### Computed Young's modulus, maximum atomic spin moment, mean nearest-neighbour distance and transverse speed of sound of crystals that contain iron

The values of Young's modulus, maximum atomic spin moment, mean nearest-neighbour distance and transverse speed of sound in the table come from PBEsol calculations in the unnamed code on 9 crystals that contain iron.

```
crystal          structure  Young's modulus (GPa)  max. spin moment of an atom (μB)  mean nearest-neighbour distance (Å)  transverse speed of sound (km/s)
TmInFe2            Heusler                  96.89                              2.23                               2.7647                              1.91
Fe2NiPd5            I4/mmm                 225.93                              3.27                               2.6659                              2.82
FeCoRuGe              P3m1                 224.30                              2.91                               2.4488                              2.93
Fe3Si                Pm-3n                 264.45                              2.03                               2.2863                              3.73
FeNiSb        half-Heusler                  77.95                              2.85                               2.4952                              1.84
Fe3Ni           Cu3Au type                 258.63                              1.78                               2.4588                              3.39
FePdPt2             P4/mmm                 235.20                              3.25                               2.7185                              2.34
Ba2Fe2Se2OF2        I4/mmm                  88.74                              3.29                               2.4323                              2.39
ThAl8Fe4            I4/mmm                 229.03                              1.38                               2.5870                              3.99
```

The table places Fe3Si at the top in Young's modulus, with 264.45 GPa, and FeNiSb at the bottom, with 77.95 GPa. Where the Young's modulus is higher, the transverse speed of sound is usually higher too. FePdPt2 and FeCoRuGe run against this tendency: FePdPt2 has the higher Young's modulus of the two (235.20 GPa against 224.30 GPa), yet its transverse speed of sound, 2.34 km/s, is lower than that of FeCoRuGe, 2.93 km/s. Another exception involves Fe3Ni and ThAl8Fe4. Although the Young's modulus of Fe3Ni is higher (258.63 GPa against 229.03 GPa), the transverse speed of sound of Fe3Ni is lower than that of ThAl8Fe4 (3.39 km/s against 3.99 km/s). The Young's modulus barely separates Fe2NiPd5 (225.93 GPa) from ThAl8Fe4 (229.03 GPa), yet their transverse speed of sound differs clearly, at 2.82 km/s and 3.99 km/s.